### Data brief: effective electron mass and minimum direct gap of crystals of three elements

Using CP2K, PBE+D4 calculations were carried out for 7 crystals of three elements. The table holds their calculated effective electron mass and minimum direct gap. The mean atomic masses were derived from the formulas alone.

| crystal | electron mass (mₑ) | minimum direct gap (eV) | mean atomic mass (u) |
|---|---|---|---|
| SbPO4 (P2_1/m) | 1.15 | 4.064 | 36.1 |
| CaCdCl4 (P2/m) | 0.48 | 3.724 | 49.0 |
| Al2SeS (R3m) | 0.47 | 2.315 | 41.2 |
| AlCuCl4 (P2/m) | 0.47 | 1.596 | 38.7 |
| Li4SeS (R-3m) | 0.43 | 3.616 | 23.1 |
| In2SiO5 (Pnma) | 0.30 | 2.111 | 42.2 |
| B3PN2 (Amm2) | 0.19 | 0.740 | 15.2 |

Of all entries, SbPO4 gave the largest minimum direct gap (4.064 eV) and B3PN2 the smallest (0.740 eV). The minimum direct gap mostly rose with the effective electron mass across the table. An exception appeared between AlCuCl4 and Li4SeS. The effective electron mass was 0.47 mₑ for AlCuCl4 and 0.43 mₑ for Li4SeS, but the minimum direct gap was 1.596 eV and 3.616 eV, so the minimum direct gap of AlCuCl4 was smaller.